**Crystals that contain lutetium: shear modulus and mean nearest-neighbour distance**

In the table below, 12 crystals that contain lutetium are listed together with their shear modulus and mean nearest-neighbour distance, which were calculated with MACE-MPA-0 using MACE.

| crystal | shear modulus (GPa) | mean nearest-neighbour distance (Å) |
|---|---|---|
| LuTl3 (Cu3Au type) | 17 | 3.3432 |
| LuIn3 (Cu3Au type) | 29 | 3.2511 |
| Lu4TiSe4O4 (C2/m) | 45 | 2.3104 |
| LuYO3 (Cm) | 56 | 2.2067 |
| LaLu2YO6 (P-3m1) | 59 | 2.2094 |
| Lu2SiGeO7 (Cm) | 61 | 1.7824 |
| La2LuYO6 (P2_1/c) | 64 | 2.2495 |
| LuTaO4 (P1) | 65 | 1.9755 |
| NaLiLu2O4 (I-4m2) | 66 | 2.2384 |
| LuTiSO6 (P312) | 73 | 1.8184 |
| LuYAl2O6 (Pm) | 78 | 1.9393 |
| LuHf2NbO8 (Cmm2) | 89 | 2.0465 |

For most entries, a larger mean nearest-neighbour distance is accompanied by a lower shear modulus. An exception is found in LuHf2NbO8 and Lu2SiGeO7: LuHf2NbO8 has the larger mean nearest-neighbour distance of the two (2.0465 Å against 1.7824 Å), yet its shear modulus is higher than that of Lu2SiGeO7 (89 GPa against 61 GPa).

Another deviation is observed for La2LuYO6 relative to LuYO3. The mean nearest-neighbour distance of La2LuYO6 is larger (2.2495 Å versus 2.2067 Å), whereas the shear modulus of La2LuYO6, at 64 GPa, is higher than that of LuYO3, at 56 GPa. The highest shear modulus in the table is found for LuHf2NbO8 (89 GPa), the lowest for LuTl3 (17 GPa).